Minimum optical phonon frequency, mean nearest-neighbour distance and maximum zone-centre phonon frequency without LO shift of crystals that contain niobium

For 10 crystals that contain niobium, we calculate the minimum optical phonon frequency, mean nearest-neighbour distance and maximum zone-centre phonon frequency without LO shift with rVV10, running the calculations in the unnamed plane-wave code, and collect the results in the table below.

| crystal | min. optical phonon at Γ (cm⁻¹) | mean nearest-neighbour distance (Å) | max. phonon at Γ, no LO shift (cm⁻¹) |
|---|---|---|---|
| NbTe2 (R3m) | 92.49 | 2.84 | 223.9 |
| NbMoTe4 (P-6m2) | 22.09 | 2.80 | 256.7 |
| NbW3Se8 (P-6m2) | 13.99 | 2.59 | 301.6 |
| Hf3NbS8 (P-3m1) | 60.75 | 2.54 | 328.9 |
| NbTeS (P-6m2) | 20.48 | 2.68 | 351.1 |
| NbSnS4 (P-6m2) | -58.59 | 2.58 | 353.9 |
| Nb2PdSe2S4 (C2/m) | 73.03 | 2.47 | 357.1 |
| Nb3SeS5 (R3) | 92.60 | 2.51 | 367.1 |
| TaNbS4 (P-6m2) | 28.89 | 2.50 | 379.9 |
| NbBr3O (C2/m) | 31.26 | 2.37 | 750.3 |

- Crystals with a higher maximum zone-centre phonon frequency without LO shift mostly have a smaller mean nearest-neighbour distance.
- With a maximum zone-centre phonon frequency without LO shift of 351.1 cm⁻¹, NbTeS outranks NbW3Se8 at 301.6 cm⁻¹. Its mean nearest-neighbour distance, however, comes out larger: 2.68 Å for NbTeS against 2.59 Å for NbW3Se8.
- The mean maximum zone-centre phonon frequency without LO shift reaches 277.2 cm⁻¹ in the 3 crystals that contain tellurium and 405.5 cm⁻¹ in the remaining crystals.
- The maximum zone-centre phonon frequency without LO shift ranges from 223.9 cm⁻¹ for NbTe2 up to 750.3 cm⁻¹ for NbBr3O.

Negative numbers in the phonon column do not describe real vibrations. They represent imaginary frequencies, which reveal that the structure is unstable in this form.